### Calculated maximum atomic spin moment and density of states near the Fermi level of point defects in crystals that contain oxygen

For 7 point defects in crystals that contain oxygen, the maximum atomic spin moment and density of states near the Fermi level were calculated with PBEsol in GPAW. The values are collected in the following table.

```
crystal    crystal structure                                     defect  max. spin moment of an atom (μB)  DOS within 0.4 eV of the Fermi level (states/eV per atom)
VBrO                       –                              25% Cl, sheet                             2.079                                                       0.65
VO2                 P4_2/mnm           N interstitial, cell of 25 atoms                             1.031                                                       0.50
LaFeO3                  R-3c                                     25% Cd                             2.675                                                       0.48
HfTi2WO8                Cmm2  O vacancy (site 3 of 4), cell of 23 atoms                             0.000                                                       0.34
Sr2HfRuO6               I4/m                                    16.7% N                             0.783                                                       0.42
HfTiV2O8                  Pm                                   6.25% Cl                             1.498                                                       0.27
Sr2FeClO3             P4/nmm                                    16.7% N                             3.456                                                       0.32
```

The maximum atomic spin moment ranges from 0.000 μB for the O vacancy in HfTi2WO8 to 3.456 μB for Sr2FeClO3 with 16.7% N. No clear trend connects the maximum atomic spin moment with the density of states near the Fermi level among these crystals. Splitting the table by whether the crystals contain hafnium gives a mean maximum atomic spin moment of 0.760 μB for those 3 and 2.310 μB for the rest.